**On the band gap, Young's modulus and longitudinal speed of sound of crystals that contain yttrium**

Calculations with PBEsol in the unnamed code yield the band gap, Young's modulus and longitudinal speed of sound for 13 crystals that contain yttrium. These values make up the table.

| crystal | structure | band gap (eV) | Young's modulus (GPa) | longitudinal speed of sound (km/s) |
|---|---|---|---|---|
| YZn | CsCl type | 0.000 | 89 | 4.39 |
| Y3Mg2In | P-3m1 | 0.000 | 74 | 4.46 |
| YSc3Pt4Bi4 | P-43m | 0.000 | 122 | 3.90 |
| Ce2YO3 | P-3m1 | 0.000 | 234 | 5.98 |
| YIn3 | Cu3Au type | 0.000 | 79 | 3.70 |
| Y3Sc2InP6 | P3m1 | 0.000 | 128 | 6.02 |
| YNiBi | half-Heusler | 0.213 | 138 | 4.26 |
| YSc2InN4 | I4/mmm | 0.613 | 301 | 7.75 |
| Y3AlN4 | P3m1 | 1.593 | 88 | 5.95 |
| YTaSi2O8 | I-4m2 | 3.477 | 256 | 7.79 |
| Y2Ge2O7 | C2/m | 4.028 | 126 | 6.38 |
| YAlO3 | Imma | 4.357 | 265 | 7.90 |
| LaYSi2O7 | C2 | 4.752 | 122 | 6.55 |

Averaged over the 5 crystals that contain oxygen, the band gap is 3.323 eV. For the remaining crystals the mean is 0.302 eV. Crystals with a larger band gap tend to have a higher longitudinal speed of sound as well. The tendency does not hold for YNiBi and Ce2YO3. Although the band gap is larger for YNiBi, at 0.213 eV compared with 0.000 eV, its longitudinal speed of sound of 4.26 km/s is lower than the 5.98 km/s of Ce2YO3. Band gaps calculated with PBEsol are usually smaller than measured ones.